# Data brief on crystals of space group P4mm: Poisson's ratio and elastic constant C12

This brief covers 9 crystals of space group P4mm. The Poisson's ratio and elastic constant C12 in the table come from my PET-OMat-S calculations in UPET 0.3.1.

```
crystal     Poisson's ratio  C12 (GPa)
TaNbCr2N2            0.2828        284
TiNiRuW              0.3359        190
Ni2Pd2SiGe           0.3563        160
TaAlCoNi             0.3048        147
CdCoIrSi             0.3066         99
Ti5Al10Mo            0.2449         99
ZnFeCuMo             0.3336         83
MnFe6NiPt2           0.3298         56
SrHfSb2Te2           0.2889         52
```

Of all entries, Ni2Pd2SiGe shows the highest Poisson's ratio, 0.3563. At the other end is Ti5Al10Mo, with 0.2449. In this table, the Poisson's ratio and the elastic constant C12 show no clear relation. Mean Poisson's ratio: 0.3317 for the 4 crystals that contain nickel, 0.2914 for all others. I note that TiNiRuW and ZnFeCuMo are close in Poisson's ratio, 0.3359 versus 0.3336, yet far apart in elastic constant C12, 190 GPa versus 83 GPa.

A calculation like this cannot tell me whether all of these crystals can be made. Some of them are known only on paper.